Shear modulus, Poisson's ratio and elastic constant C33 calculated for crystals that contain silver

The shear modulus, Poisson's ratio and elastic constant C33 shown here were obtained from PET-OMat-S calculations in UPET 0.3.1 for 9 crystals that contain silver.

| crystal | shear modulus (GPa) | Poisson's ratio | C33 (GPa) |
|---|---|---|---|
| CuAgPt (P3m1) | 53.5 | 0.3414 | 234.13 |
| CoAg (WC type) | 43.2 | 0.3449 | 203.10 |
| Al3CoAgPt (P4mm) | 34.8 | 0.3796 | 158.34 |
| Zr2NiAg (P4/mmm) | 22.1 | 0.4057 | 155.36 |
| AgPd2Sn2 (P3m1) | 25.9 | 0.3764 | 143.40 |
| Ag2Au3Pd4Sn3 (P-3m1) | 11.8 | 0.4464 | 141.30 |
| NiAgAsBr (R3m) | 12.9 | 0.3921 | 104.51 |
| Al2NiAgSn2 (P-6m2) | 9.4 | 0.4305 | 74.61 |
| AlAgTe2 (I-42d) | 16.2 | 0.3299 | 52.85 |

CuAgPt had the highest elastic constant C33 of all the crystals, 234.13 GPa, whereas the elastic constant C33 of AlAgTe2 was the lowest, 52.85 GPa. I found that a higher elastic constant C33 usually went together with a higher shear modulus. The trend was broken by Ag2Au3Pd4Sn3 and AlAgTe2: although the elastic constant C33 of Ag2Au3Pd4Sn3 (141.30 GPa) was higher than that of AlAgTe2 (52.85 GPa), its shear modulus (11.8 GPa) was lower than that of AlAgTe2 (16.2 GPa). Splitting the table into the 3 crystals that contain aluminium and the rest gave a mean elastic constant C33 of 95.27 GPa for the first group and 163.63 GPa for the second.